Crystals of space group P3m1: minimum optical phonon frequency, mean nearest-neighbour distance and maximum zone-centre phonon frequency without LO shift

Calculations with VASP at the PBEsol level furnish the minimum optical phonon frequency, mean nearest-neighbour distance and maximum zone-centre phonon frequency without LO shift of the 19 crystals of space group P3m1 collected in the following table. The column giving the mean atomic mass is derived from the formula, not from the calculations.

```
crystal     min. optical phonon at Γ (cm⁻¹)  mean nearest-neighbour distance (Å)  mean atomic mass (u)  max. phonon at Γ, no LO shift (cm⁻¹)
MgCdHgTe3                              20.6                                2.801                   120                                 250.8
ZrWC                                  132.5                                2.180                    96                                 631.5
LaZnAgAs2                              56.2                                2.667                    92                                 193.3
GaIn2SbP2                              42.9                                2.507                    81                                 341.9
AlIn5As3P3                             33.1                                2.536                    77                                 359.0
MgCd2TeS2                              32.1                                2.560                    73                                 297.5
TaNb2CN2                              135.9                                2.213                    68                                 684.6
HfNbMo2N4                              79.1                                2.156                    65                                 646.0
ZnCd2S3                                35.6                                2.421                    64                                 326.0
GaIn3N4                                63.4                                2.072                    59                                 647.5
BaTiCO                                108.0                                2.068                    53                                 635.6
YScIn2N4                               76.6                                2.140                    52                                 625.3
TiMo3CN3                              139.2                                2.145                    49                                 696.5
AlGaAsN                                82.6                                2.084                    46                                 659.3
AlAs2P2N                               31.3                                2.255                    42                                 495.9
AlGa2P2N                               81.2                                2.157                    40                                 579.7
AlB2SbP2                               91.5                                2.120                    39                                 706.9
AlGa2PN2                               94.7                                2.004                    38                                 704.0
Si5C                                   95.7                                2.124                    25                                 720.0
```

The maximum zone-centre phonon frequency without LO shift ranges from 193.3 cm⁻¹ for LaZnAgAs2 to 720.0 cm⁻¹ for Si5C. Taken as a whole, the table shows the maximum zone-centre phonon frequency without LO shift decreasing as the mean nearest-neighbour distance increases, albeit not in every case. The tendency does not hold for TaNb2CN2 and YScIn2N4. Although the mean nearest-neighbour distance of TaNb2CN2 is larger (2.213 Å as against 2.140 Å), its maximum zone-centre phonon frequency without LO shift of 684.6 cm⁻¹ is higher than the 625.3 cm⁻¹ of YScIn2N4. The 3 crystals that contain cadmium have a mean maximum zone-centre phonon frequency without LO shift of 291.4 cm⁻¹, the remainder one of 582.9 cm⁻¹.